### Notes on crystals that contain nitrogen: elastic constant C11 and density

Calculations with HSE06 in the unnamed plane-wave code give the elastic constant C11 and density of 13 crystals that contain nitrogen. The table collects the results.

```
crystal            C11 (GPa)  density (g/cm³)
TaMo2N3 (R32)         659.24            11.32
NbVN2 (P3m1)          311.35             6.17
Au3N (ReO3 type)      188.76            12.81
ScN (zinc blende)     186.05             3.40
Ti2N2O (I4/mmm)       242.14             3.33
TaN (WC type)         720.05            15.17
Y3CdN (Pm-3m)         169.41             5.81
NbGaN2 (P3m1)         257.46             6.39
TaV2N3 (R32)          675.08             9.80
Y3CuN (Pm-3m)          68.22             5.34
Ta6CN2 (P-31m)        485.16            15.55
Ca3MgC4N8 (R-3m)      111.58             2.32
In3BN4 (P-43m)        264.38             6.90
```

On the whole, the elastic constant C11 is higher where the density is higher. This is a tendency, not a law. Compare Au3N and NbVN2. The density of Au3N is higher, at 12.81 g/cm³ against 6.17 g/cm³. Yet its elastic constant C11 is lower: 188.76 GPa against 311.35 GPa. Y3CdN and Ti2N2O also run against the tendency. With 5.81 g/cm³, the density of Y3CdN is higher than the 3.33 g/cm³ of Ti2N2O. The elastic constant C11 of Y3CdN, at 169.41 GPa, is lower than that of Ti2N2O, at 242.14 GPa. The density spans a range from 2.32 g/cm³ for Ca3MgC4N8 to 15.55 g/cm³ for Ta6CN2.